## Crystals of space group I4/m: density and volume per atom

This table gives density and volume per atom for 15 crystals of space group I4/m. Calculations done in the unnamed plane-wave code at the PBEsol level. Mean atomic mass here is a formula value, not an output of the runs. A calculation like this does not prove a crystal can be made. Some entries here are paper crystals only.

```
crystal    density (g/cm³)  mean atomic mass (u)  volume per atom (Å³)
TiO2                   3.8                    27                  11.8
Ca2LiRuO6              4.4                    28                  10.8
Al4Co                  4.0                    33                  13.9
YSc4N5                 4.8                    34                  11.8
Ca2TiPtO6              6.2                    42                  11.3
LuSc4N5                6.1                    42                  11.5
Sr2NiTeO6              6.2                    46                  12.2
Sr2GaSbO6              6.3                    46                  12.2
BaCa4                  2.3                    60                  43.9
Ti5Se4                 5.8                    62                  17.5
Zr5Se4                 6.6                    86                  21.4
Ag4Rh                 11.1                   107                  15.9
Ru4W                  14.1                   118                  13.8
Hf5Se4                10.9                   134                  20.5
Ta4Nb                 15.4                   163                  17.6
```

- Largest value of volume per atom is for BaCa4 (43.9 Å³). Smallest is for Ca2LiRuO6 (10.8 Å³).
- Where the volume per atom is larger, the mean atomic mass is mostly higher as well.
- BaCa4 is an exception with respect to Ru4W. Its volume per atom is larger (43.9 Å³ against 13.8 Å³), but its mean atomic mass is lower (60 u against 118 u).
- Same for TiO2 and Ca2TiPtO6. TiO2 has the larger volume per atom, 11.8 Å³ against 11.3 Å³. Its mean atomic mass of 27 u is still lower than the 42 u of Ca2TiPtO6.